For 12 crystals that contain indium, the table gives the maximum zone-centre phonon frequency without LO shift, density and minimum optical phonon frequency. These are calculated values, obtained with PET-MAD-S 1.6 in UPET.

```
crystal             max. phonon at Γ, no LO shift (cm⁻¹)  density (g/cm³)  min. optical phonon at Γ (cm⁻¹)
ZrIn2F6 (C2/m)                                    590.28            4.133                             35.8
AlIn4P5 (R3m)                                     438.86            4.321                             40.3
AlIn5As2P4 (P3m1)                                 470.91            4.673                             28.1
In5As4P (R3m)                                     311.66            5.393                             31.0
YAlIn2N4 (P3m1)                                   801.39            5.578                             60.2
In8Sb3As5 (Pm)                                    213.71            5.594                             35.5
AlIn (WC type)                                    220.37            5.625                             58.9
InSn (NiAs type)                                  128.06            6.716                             75.2
InAuSb2 (R3m)                                     165.93            7.261                             32.2
InCuAg2 (Pmm2)                                    177.35            9.724                             63.8
InAg3 (Cu3Au type)                                144.77            9.870                             92.8
InCuAuSn (P3m1)                                   200.34           10.018                             76.8
```

The density mostly runs against the maximum zone-centre phonon frequency without LO shift. Crystals whose maximum zone-centre phonon frequency without LO shift is higher generally show a lower density. The trend does not hold for InCuAuSn compared with InSn. Although InCuAuSn has the higher maximum zone-centre phonon frequency without LO shift, 200.34 cm⁻¹ against 128.06 cm⁻¹, its density of 10.018 g/cm³ is higher than the 6.716 g/cm³ of InSn.